Using SIESTA with WC, we computed the maximum atomic spin moment and maximum gap near the Fermi level of 12 point defects in crystals that contain lithium. The results are listed in the table. The crystal structures used here had been relaxed beforehand with PBEsol.

| crystal | crystal structure | defect | max. spin moment of an atom (μB) | max. gap near the Fermi level (eV) |
|---|---|---|---|---|
| LiNbO3 | R-3 | Hf-doped, cell of 40 atoms | 0.09 | 3.80 |
| Li5TaO5 | C2/m | Li vacancy (site 1 of 3), cell of 32 atoms | 0.13 | 3.80 |
| Li12WMoN8 | P-4m2 | Li vacancy (site 1 of 4), cell of 43 atoms | 0.15 | 2.74 |
| LiAlO2 | P4_12_12 | Sn-doped, cell of 32 atoms | 0.26 | 2.87 |
| Li2SnN2 | P-3m1 | Li-on-Sn antisite, cell of 30 atoms | 0.44 | 1.66 |
| Li2BrCl | Imma | Se-doped, cell of 32 atoms | 0.66 | 4.06 |
| LiTaO3 | R3c | Ta vacancy, cell of 39 atoms | 0.94 | 2.25 |
| Li2TaNbO6 | R3 | Ta vacancy, cell of 39 atoms | 1.00 | 1.99 |
| NaLiCr2F8 | Immm | Pb-doped, cell of 36 atoms | 2.75 | 1.20 |
| Li2CrF6 | P4_2/mnm | Fe-doped, cell of 36 atoms | 3.53 | 1.43 |
| Li2AlFeO4 | Pmn2_1 | Fe-on-Al antisite, cell of 32 atoms | 3.96 | 0.83 |
| LiMnO2 | Fddd | H interstitial, cell of 33 atoms | 4.22 | 0.51 |

I found that a larger maximum gap near the Fermi level usually went together with a smaller maximum atomic spin moment. An exception to this was Se-doped Li2BrCl: its maximum gap near the Fermi level (4.06 eV) was larger than that of the Li vacancy in Li12WMoN8 (2.74 eV), but its maximum atomic spin moment (0.66 μB) was larger than that of the Li vacancy in Li12WMoN8 (0.15 μB). At the top end, the maximum gap near the Fermi level of Se-doped Li2BrCl was 4.06 eV. At the bottom end was the H interstitial in LiMnO2, with a maximum gap near the Fermi level of 0.51 eV.